The table below lists the minimum optical phonon frequency, elastic constant C11 and volume per atom of 13 crystals of space group P4/mmm. All values were calculated with PBE in the unnamed plane-wave code.

| crystal | min. optical phonon at Γ (cm⁻¹) | C11 (GPa) | volume per atom (Å³) |
|---|---|---|---|
| TiAlC2 | 216 | 376.74 | 10.06 |
| Y2Al8Co | 109 | 182.70 | 18.06 |
| Na4Mg2CS2 | 81 | 71.99 | 20.71 |
| MgHgS2 | 71 | 115.92 | 20.02 |
| LaTi2AgO6 | -70 | 311.75 | 11.97 |
| Na4Ca2CS2 | -148 | 67.29 | 23.27 |
| Mg6Zn2AlN | -157 | 80.38 | 21.65 |
| HfTi2PbO6 | -201 | 242.68 | 11.79 |
| Ba2NbBiO6 | -227 | 227.44 | 16.17 |
| TiAg2MoO6 | -229 | 352.36 | 11.98 |
| KScTi2O6 | -264 | 273.23 | 11.53 |
| Ba2TiSnO6 | -283 | 262.35 | 13.78 |
| CrWO6 | -563 | 517.76 | 13.05 |

The volume per atom mostly runs against the elastic constant C11, so that a higher elastic constant C11 tends to come with a smaller volume per atom. KScTi2O6 and CrWO6 are one counterexample. The elastic constant C11 of CrWO6 (517.76 GPa) is higher than that of KScTi2O6 (273.23 GPa), but the volume per atom of CrWO6 (13.05 Å³) is larger than that of KScTi2O6 (11.53 Å³). A further exception concerns TiAg2MoO6 and HfTi2PbO6. TiAg2MoO6 has the higher elastic constant C11 of the two (352.36 GPa against 242.68 GPa), yet its volume per atom of 11.98 Å³ is larger than the 11.79 Å³ of HfTi2PbO6. Among the crystals, 3 contain sulfur. Their mean elastic constant C11 is 85.07 GPa, compared with 282.74 GPa for the remaining ones. The two ends of the elastic constant C11 column are CrWO6, whose value of 517.76 GPa is the highest, and Na4Ca2CS2, whose value of 67.29 GPa is the lowest. The densities here are likely slightly too low, since PBE usually gives volumes slightly larger than measured. By convention, the phonon frequencies in this table are given as negative when they are imaginary. A structure with such a frequency is not stable in its present form.